**Carbon interstitials: calculated defect formation energy and maximum shift of a host atom**

For 10 carbon interstitials, the defect formation energy and maximum shift of a host atom were calculated with MACE at the MACE-MPA-0 level. The results are given in the table.

```
crystal  crystal structure                            defect  defect formation energy (eV)  max. shift of a host atom (Å)
Ni3Pt           Cu3Au type  C interstitial, cell of 33 atoms                          0.61                           0.06
Nb6CN2               P-3m1  C interstitial, cell of 37 atoms                         −0.63                           0.16
WMo3N2                Pmm2  C interstitial, cell of 25 atoms                          0.18                           0.18
FeP                   Pnma  C interstitial, cell of 33 atoms                          3.00                           0.23
ScAl2          cubic Laves  C interstitial, cell of 25 atoms                          1.42                           0.27
TaSi2               P6_222  C interstitial, cell of 28 atoms                          3.44                           0.33
TiC              rock salt  C interstitial, cell of 33 atoms                          5.06                           0.41
Si4GeC3              P-43m  C interstitial, cell of 33 atoms                          1.00                           0.66
VFe2N3                P3m1  C interstitial, cell of 25 atoms                          1.78                           0.74
TaNb2N3              P-6m2  C interstitial, cell of 25 atoms                          4.46                           0.88
```

A larger maximum shift of a host atom is, in most cases, accompanied by a higher defect formation energy. The C interstitial in Si4GeC3 goes against this: its maximum shift of a host atom is larger than that of the C interstitial in FeP (0.66 Å against 0.23 Å), yet its defect formation energy is lower (1.00 eV against 3.00 eV).

An exception is likewise recorded for the C interstitial in VFe2N3 relative to the C interstitial in TaSi2. The larger maximum shift of a host atom belongs to the C interstitial in VFe2N3, at 0.74 Å against 0.33 Å, yet a defect formation energy of 1.78 eV is obtained for the C interstitial in VFe2N3, which is lower than the 3.44 eV of the C interstitial in TaSi2. The extremes of the defect formation energy are given by the C interstitial in TiC with 5.06 eV at the upper end and by the C interstitial in Nb6CN2 with −0.63 eV at the lower end. The defects are treated as neutral, and their energies refer to atoms exchanged with the pure elements.